**Crystals that contain tellurium, elastic constant C11, shear modulus and mean nearest-neighbour distance**

Calculated elastic constant C11, shear modulus and mean nearest-neighbour distance for 16 crystals that contain tellurium (PBE+D3(BJ), CP2K).

| crystal | C11 (GPa) | shear modulus (GPa) | mean nearest-neighbour distance (Å) |
|---|---|---|---|
| BiSbTe3 (R3m) | 79.69 | 25.06 | 3.0787 |
| LaInTe3 (P3m1) | 49.62 | 10.99 | 2.9507 |
| Tl2Te5 (I4/m) | 42.56 | 14.01 | 2.9483 |
| In2Te5 (I4/m) | 47.00 | 16.49 | 2.8756 |
| Cd3TeSe2 (P-3m1) | 96.25 | 27.89 | 2.8756 |
| CdTe (zinc blende) | 49.42 | 12.40 | 2.8374 |
| LaAlTe3 (P3m1) | 55.58 | 14.49 | 2.8208 |
| LiAgTe (half-Heusler) | 57.05 | 13.23 | 2.8180 |
| LiInTe2 (I-42d) | 38.68 | 12.51 | 2.7204 |
| Zn3TeSe2 (P-3m1) | 115.93 | 34.78 | 2.6833 |
| CdHgTeS (P-4m2) | 72.22 | 10.00 | 2.6474 |
| ZnTe (wurtzite) | 82.31 | 22.29 | 2.6454 |
| Cd4TeSe2S (P3m1) | 63.66 | 10.68 | 2.6439 |
| Bi2TeO2 (I4/mmm) | 143.33 | 39.45 | 2.5765 |
| LiAlTe2 (R3m) | 64.11 | 15.54 | 2.5720 |
| Ga2TeSe (P-3m1) | 82.01 | 19.34 | 2.5172 |

Of all entries, Bi2TeO2 shows the highest shear modulus (39.45 GPa) and CdHgTeS the lowest (10.00 GPa). Where the shear modulus is higher, the elastic constant C11 tends to be higher as well. Against the trend, In2Te5 has an elastic constant C11 of 47.00 GPa, lower than the 72.22 GPa of CdHgTeS, even though its shear modulus of 16.49 GPa is higher than the 10.00 GPa of CdHgTeS.